Crystals of space group Pmm2: volume per atom, Debye temperature and bulk modulus

This table gives calculated volume per atom, Debye temperature and bulk modulus for 7 crystals of space group Pmm2. The calculations used SevenNet-0 and were run in SevenNet. The mean atomic mass comes straight from the formula, not from the calculations.

```
crystal	mean atomic mass (u)	volume per atom (Å³)	elastic Debye temperature (K)	bulk modulus (GPa)
AlGaBiSb	106.9	31.8	164	40.38
NiCu5Sn2	76.7	14.1	222	121.35
HfTiW2Si4	88.3	15.6	303	195.64
Fe2CoNi	57.3	11.4	359	153.08
BaHf2SnO6	70.9	14.8	391	131.12
HfTiMo2N4	59.3	10.5	478	290.01
Ti2TaNbN4	53.2	10.3	558	311.37
```

The highest Debye temperature belongs to Ti2TaNbN4 (558 K), the lowest Debye temperature to AlGaBiSb (164 K). Ordering the crystals by rising mean atomic mass puts them roughly in order of falling Debye temperature. HfTiW2Si4 and NiCu5Sn2 are an exception. HfTiW2Si4 has a higher mean atomic mass than NiCu5Sn2 (88.3 u and 76.7 u), but a higher Debye temperature (303 K and 222 K).